# Current results on elastic constant C44, elastic constant C33 and Young's modulus for crystals that contain gallium

I have now computed elastic constant C44, elastic constant C33 and Young's modulus for 15 crystals that contain gallium with PET-MAD-S 1.6+D3(BJ), running UPET 0.3.1, and the results are collected in the following table. The mean atomic mass in the table is not a calculated result. It follows directly from the formula of each crystal.

| crystal | mean atomic mass (u) | C44 (GPa) | C33 (GPa) | Young's modulus (GPa) |
|---|---|---|---|---|
| Sc2Al2GaN5 (R-3m) | 28 | 157.07 | 551 | 416 |
| YAlGaN3 (P3m1) | 38 | 93.13 | 472 | 253 |
| Ga3In2N5 (I-4m2) | 51 | 116.58 | 239 | 213 |
| Al3Ga2As5 (R3m) | 60 | 35.43 | 140 | 102 |
| Al3Ga4As7 (R3m) | 63 | 35.56 | 139 | 101 |
| AlGa4As5 (I-4) | 68 | 53.06 | 105 | 102 |
| AlGaAg2S4 (I-4) | 55 | 24.76 | 73 | 53 |
| GaInAg2S4 (I-4) | 66 | 18.42 | 68 | 41 |
| GaAgSe2 (I-42d) | 84 | 19.39 | 62 | 44 |
| GaIn3Se4 (P3m1) | 91 | 8.92 | 44 | 41 |
| GaIn3Se3S (P3m1) | 85 | 10.03 | 41 | 43 |
| Ga8Te2Se5S (P3m1) | 77 | 9.68 | 40 | 48 |
| GaIn3TeSe3 (P3m1) | 97 | 8.73 | 39 | 39 |
| GaBAsN (P-6m2) | 42 | 3.85 | 26 | 103 |
| GaBN2 (P-6m2) | 27 | 3.02 | 17 | 56 |

As far as I can see, the Young's modulus tends to run against the mean atomic mass: where the mean atomic mass is higher, the Young's modulus is usually lower. I note an exception in Ga3In2N5 compared with GaBN2: its mean atomic mass is higher (51 u versus 27 u), while its Young's modulus is higher (213 GPa versus 56 GPa).

I split the table: the mean Young's modulus is 208 GPa for the 5 crystals that contain nitrogen and 61 GPa for the remaining ones. Sc2Al2GaN5 comes out with the highest Young's modulus in the table, 416 GPa, while the lowest Young's modulus, 39 GPa, belongs to GaIn3TeSe3.

Whether all of these crystals can actually be made is not shown by calculations like these, and some of them exist only on paper.